Table of computed formation energy and maximum atomic spin moment for crystals that contain copper

Below we give the formation energy and maximum atomic spin moment for 16 crystals that contain copper, as calculated with PBEsol in VASP 6.6.1. We obtain the mean atomic mass from the chemical formula, not from the calculations.

| crystal | formation energy (eV/atom) | max. spin moment of an atom (μB) | mean atomic mass (u) |
|---|---|---|---|
| CuSeO4 (Cmcm) | -0.609 | 0.634 | 34.42 |
| Co3Ni3Cu2 (P4mm) | 0.090 | 1.671 | 60.00 |
| Al2Co3Cu3 (R-3m) | -0.125 | 1.244 | 52.68 |
| Y2Fe2Ni6CuPt (P-6m2) | -0.279 | 2.611 | 75.02 |
| Al2CuPtRu2 (P-4m2) | 0.277 | 0.517 | 85.79 |
| Co3Cu5 (P2/m) | 0.137 | 1.598 | 61.82 |
| ZrTiCu2 (P4mm) | -0.071 | 0.687 | 66.55 |
| CuSnO3 (R32) | -1.164 | 0.612 | 46.05 |
| AlCoCuRu (I-4m2) | -0.078 | 1.184 | 62.63 |
| FeCu (WC type) | 0.166 | 2.265 | 59.70 |
| Al8Co3Cu3Rh2 (Pmm2) | -0.592 | 0.385 | 49.32 |
| Ti4Al3CoCu8 (P4/mmm) | -0.123 | 1.243 | 52.48 |
| NiCuO2 (C2/m) | -0.761 | 0.665 | 38.56 |
| MnCu2SnSe4 (I-42m) | -0.274 | 4.007 | 77.08 |
| LaCeCu4 (F-43m) | -0.028 | 0.506 | 88.87 |
| Al4CoCuO8 (F-43m) | -2.412 | 2.678 | 25.60 |

Of all entries, Al2CuPtRu2 shows the highest formation energy, at 0.277 eV/atom, while Al4CoCuO8 shows the lowest formation energy, at -2.412 eV/atom. The formation energy and the mean atomic mass follow a common trend: where the formation energy is higher, the mean atomic mass is usually higher too. Compared with MnCu2SnSe4, FeCu has a higher formation energy (0.166 eV/atom against -0.274 eV/atom), yet a lower mean atomic mass (59.70 u against 77.08 u), contrary to the trend. The trend also fails for Co3Ni3Cu2 relative to Y2Fe2Ni6CuPt. For Co3Ni3Cu2 we obtain a formation energy of 0.090 eV/atom and a mean atomic mass of 60.00 u, and for Y2Fe2Ni6CuPt the values are -0.279 eV/atom and 75.02 u. Thus Co3Ni3Cu2 has the higher formation energy but the lower mean atomic mass.